On the density and volume per atom of crystals of space group P2_1/c that contain sulfur

Here we turn to 12 crystals of space group P2_1/c that contain sulfur. Their density and volume per atom, as listed in the table, come from calculations with PET-OMAD-S performed in UPET. Unlike the other columns, the mean atomic mass requires no calculation, since it is fixed by the formula.

```
crystal    density (g/cm³)  volume per atom (Å³)  mean atomic mass (u)
FeAsS                  6.5                13.907                  54.3
OsAsS                 10.2                16.194                  99.1
WS2                    8.2                16.716                  82.7
FeTeS                  7.1                16.726                  71.8
RuSbS                  7.8                18.054                  85.0
OsSbS                 10.4                18.328                 114.7
HfS2                   6.9                19.383                  80.9
ZrS2                   4.3                19.799                  51.8
PdSeS                  6.0                20.177                  72.5
Ca2ZrSnS6              3.7                21.587                  48.2
ZrHfS4                 5.1                21.634                  66.3
Ba2ZrHfS6              5.1                24.130                  73.7
```

A larger volume per atom generally goes along with a lower density in this table. The tendency is not without exceptions. Thus OsSbS has a larger volume per atom than FeAsS (18.328 Å³ against 13.907 Å³), yet its density is higher: 10.4 g/cm³ compared with 6.5 g/cm³. Of the two, OsSbS has both the larger volume per atom and the higher density. The mean atomic mass resolves this: 114.7 u for OsSbS, 54.3 u for FeAsS. With density defined as mass over volume per atom, the heavier atoms of OsSbS account for the difference.